Below you will find 20 crystals of two elements, each with its density of states near the Fermi level and density. These numbers were calculated, not measured: the method is r2SCAN, and the program is the unnamed code.

```
crystal,DOS within 0.2 eV of the Fermi level (states/eV per atom),density (g/cm³)
Ag3Rh (P-6m2),0.620,10.9
V7Cu (Im-3m),1.300,6.7
V2O5 (I4/mmm),0.243,2.8
TiCu (P4/nmm),0.580,6.6
AlCu2 (Cmcm),0.273,6.9
ThCd2 (P6/mmm),0.755,9.9
FeTe (NiAs type),0.870,7.6
LaHg (CsCl type),1.417,9.5
SiC (WC type),0.258,3.7
MgTa3 (Pm-3n),1.191,12.9
YZn2 (cubic Laves),0.582,6.5
SrSi (Cmcm),0.295,3.5
AgMo (R-3m),0.711,10.4
PdSe (P4_2/mmc),0.293,7.0
Si7C (Amm2),0.058,2.5
Zr2Al (I4/mcm),1.010,5.5
LiGe (Immm),0.158,3.3
InAg (P-3m1),0.320,8.7
NbN (wurtzite),0.255,6.8
SiGe (C2/c),0.086,4.3
```

There is a tendency here: a higher density of states near the Fermi level usually goes along with a higher density. Here is one case that does not fit: the density of states near the Fermi level is 1.010 states/eV per atom for Zr2Al and 0.320 states/eV per atom for InAg, while the density is 5.5 g/cm³ for Zr2Al and 8.7 g/cm³ for InAg, so Zr2Al has the lower density of the two.